The following table contains calculated values: the lattice parameter b and density of 8 crystals of space group I4/m, obtained with PBEsol in the unnamed code.

| crystal | b (Å) | density (g/cm³) |
|---|---|---|
| CoCu4 | 4.33 | 9.330 |
| NbAg4 | 4.17 | 10.405 |
| CoAg4 | 4.85 | 10.502 |
| NiAg4 | 3.94 | 10.597 |
| Ag4Ru | 4.89 | 11.029 |
| TaAg4 | 4.16 | 12.214 |
| CoAu4 | 4.90 | 17.723 |
| VPt4 | 3.84 | 19.005 |

Of the crystals listed, CoAu4 has the largest lattice parameter b, 4.90 Å, and VPt4 the smallest, 3.84 Å. Sorting the crystals by density gives no recognizable order in the lattice parameter b.